Below are lattice parameter c, Poisson's ratio, volume per atom and shear modulus for 9 crystals of space group C222_1. All numbers come from PET-MAD-S 1.6 calculations run in UPET.

| crystal | c (Å) | Poisson's ratio | volume per atom (Å³) | shear modulus (GPa) |
|---|---|---|---|---|
| In3SbP2 | 6.1002 | 0.2941 | 28.5 | 27 |
| Si4GeSn | 5.6646 | 0.2503 | 22.8 | 45 |
| AlGa2AsN2 | 4.8859 | 0.2598 | 14.3 | 76 |
| AlGa2Sb2As | 5.9879 | 0.2523 | 26.8 | 33 |
| BaCaSi4 | 6.5021 | 0.2906 | 23.3 | 28 |
| BaSrSi4 | 6.6198 | 0.2687 | 24.3 | 31 |
| Al3AsP2 | 5.5424 | 0.2507 | 21.3 | 45 |
| Si2Ge3Sn | 5.7384 | 0.2529 | 23.6 | 40 |
| AlGaInSb2P | 6.0360 | 0.2688 | 27.7 | 30 |

Broadly, where the Poisson's ratio is higher, the shear modulus is lower. Compare AlGa2AsN2 with AlGa2Sb2As. The Poisson's ratio of AlGa2AsN2 is 0.2598, that of AlGa2Sb2As 0.2523, and yet the shear modulus of AlGa2AsN2 (76 GPa) is higher than that of AlGa2Sb2As (33 GPa). The 3 crystals that contain arsenic have a mean Poisson's ratio of 0.2543. The others average 0.2709. Of all entries, In3SbP2 has the highest Poisson's ratio (0.2941) and Si4GeSn the lowest (0.2503). Calculations of this kind do not show whether all of these crystals can be made. Some exist only on paper.